## Shear modulus and Poisson's ratio of crystals that contain oxygen

Below are 12 crystals that contain oxygen. For each, shear modulus and Poisson's ratio were computed with PET-OMat-S in UPET.

```
crystal        structure  shear modulus (GPa)  Poisson's ratio
Re3MoO12            Cmmm                  125           0.2659
W2MoO9              Cmmm                  107           0.2312
TiO2              P2_1/c                   80           0.2651
TaAl2SbO8             Cm                   77           0.3056
VSi2BiO8           I-4m2                   76           0.2917
Ta2PdO6         P4_2/mnm                   70           0.3339
Na2CoSnO4           C2/m                   57           0.2560
PrMnSO2           P4/mmm                   54           0.3033
Mg2WGeO6              R3                   51           0.3242
CuRhO2              R-3m                   32           0.4038
Ba2Ca2HgPd3O8     P4/mmm                   28           0.3522
CdCu3O4               Pm                   19           0.4084
```

CdCu3O4 has the highest Poisson's ratio in the table, 0.4084. W2MoO9 has the lowest Poisson's ratio, 0.2312. Where the shear modulus is higher, the Poisson's ratio is mostly lower. One exception is TaAl2SbO8. Its shear modulus is higher than that of Na2CoSnO4, 77 GPa against 57 GPa. Yet its Poisson's ratio is higher, 0.3056 against 0.2560. Ta2PdO6 and PrMnSO2 likewise go against the tendency. With 70 GPa, Ta2PdO6 has the higher shear modulus of the two. PrMnSO2 has 54 GPa. Yet the Poisson's ratio of Ta2PdO6, 0.3339, is higher than that of PrMnSO2, 0.3033.

These calculations do not show whether all of these crystals can be made. Some exist only on paper.